## Calculated transverse speed of sound, shear modulus, density and minimum optical phonon frequency of crystals of space group C2/m that contain nitrogen

This table gives 14 crystals of space group C2/m that contain nitrogen and their transverse speed of sound, shear modulus, density and minimum optical phonon frequency. All values come from PET-OMat-S calculations run in UPET.

```
crystal	transverse speed of sound (km/s)	shear modulus (GPa)	density (g/cm³)	min. optical phonon at Γ (cm⁻¹)
La4Ga2N5	2.359	35.80	6.43	31
TiW5N6	2.636	93.96	13.52	-207
ZrTaNb4N6	3.365	101.75	8.99	-34
Zr5SnN6	3.518	88.09	7.12	87
Y5Al3N8	3.853	75.84	5.11	-116
Y6ScInN8	4.229	105.77	5.92	90
Y6ScAlN8	4.357	104.08	5.48	-81
Zr4CN3	4.495	142.00	7.03	147
Sc3Ga2N5	4.706	115.77	5.23	-52
Ti5MoN6	4.861	141.46	5.99	-124
Ti5Al3N8	5.820	164.50	4.86	195
Ti2AlN3	5.899	170.38	4.90	197
Ti5C2N3	5.962	183.13	5.15	232
Sc4Al3N7	6.030	150.24	4.13	119
```

The density and the transverse speed of sound tend to move in opposite directions. A higher density usually goes with a lower transverse speed of sound. Compare Ti5MoN6 and Y5Al3N8. The density is 5.99 g/cm³ for Ti5MoN6 and 5.11 g/cm³ for Y5Al3N8. The transverse speed of sound is 4.861 km/s for Ti5MoN6 and 3.853 km/s for Y5Al3N8. So Ti5MoN6 has the higher density but the higher transverse speed of sound.

A similar density does not mean a similar transverse speed of sound. Y5Al3N8 and Ti5C2N3 have a density of 5.11 g/cm³ and 5.15 g/cm³, but a transverse speed of sound of 3.853 km/s and 5.962 km/s. Averaged over the 5 crystals that contain aluminium, the density is 4.90 g/cm³. Averaged over the others, it is 7.26 g/cm³. Some frequencies in the table are negative. By convention, these are imaginary frequencies. Their presence shows that the structure is not stable in this form. These calculations do not tell whether each crystal can be made. Some are known only on paper.